### Outward shift of the neighbours and maximum shift of a host atom of point defects in crystals that contain zinc

With LAMMPS, the outward shift of the neighbours and maximum shift of a host atom were computed at the Stillinger-Weber level for 16 point defects in crystals that contain zinc, which are collected in the following table.

```
crystal	crystal structure	defect	mean outward shift of neighbours (Å)	max. shift of a host atom (Å)
Zn3HgS4	P3m1	Hg-on-Zn antisite (site 1 of 6), cell of 48 atoms	0.15	0.17
ZnHgS2	P3m1	Hg-on-Zn antisite (site 2 of 3), cell of 36 atoms	0.14	0.19
Zn2Cd2SeS3	P3m1	Cd-on-Zn antisite (site 3 of 4), cell of 48 atoms	0.13	0.17
Zn4TeSe2S	Pm	Te-on-Se antisite (site 1 of 2), cell of 32 atoms	0.13	0.13
Zn5TeSeS3	Imm2	Se-on-S antisite (site 2 of 3), cell of 30 atoms	0.08	0.08
Zn2SeS	P3m1	Se-on-S antisite, cell of 36 atoms	0.07	0.07
ZnCdSeS	Pmm2	Zn vacancy, cell of 31 atoms	0.06	0.11
Zn2CdHgS4	Cm	Hg-on-Cd antisite, +1% biaxial strain in the (10-10) plane, cell of 32 atoms	0.01	0.06
ZnCd2HgS4	P3m1	Hg-on-Cd antisite (site 2 of 2), cell of 32 atoms	0.01	0.03
ZnCdTeSe	R3m	Zn-on-Te antisite, cell of 28 atoms	-0.06	0.06
Zn4SeS3	P3m1	S-on-Se antisite, cell of 32 atoms	-0.07	0.08
Zn3Cd2Te4Se	R3m	Zn-on-Te antisite (site 4 of 4), cell of 30 atoms	-0.07	0.09
Zn3Hg2Se5	R3m	Zn-on-Hg antisite (site 2 of 2), cell of 30 atoms	-0.13	0.15
Zn6SeS5	P3m1	Zn vacancy (site 5 of 6), cell of 35 atoms	-0.21	0.30
Zn2HgS3	P6_3mc	Zn vacancy (site 1 of 2), cell of 35 atoms	-0.33	0.34
ZnCdTe2	R3m	Cd vacancy, cell of 27 atoms	-0.53	0.54
```

Of all entries, the Cd vacancy in ZnCdTe2 has the largest maximum shift of a host atom, at 0.54 Å, and the Hg-on-Cd antisite in ZnCd2HgS4 the smallest, at 0.03 Å. Within this set of crystals, the maximum shift of a host atom cannot be inferred from the outward shift of the neighbours, since no clear connection between the two is present.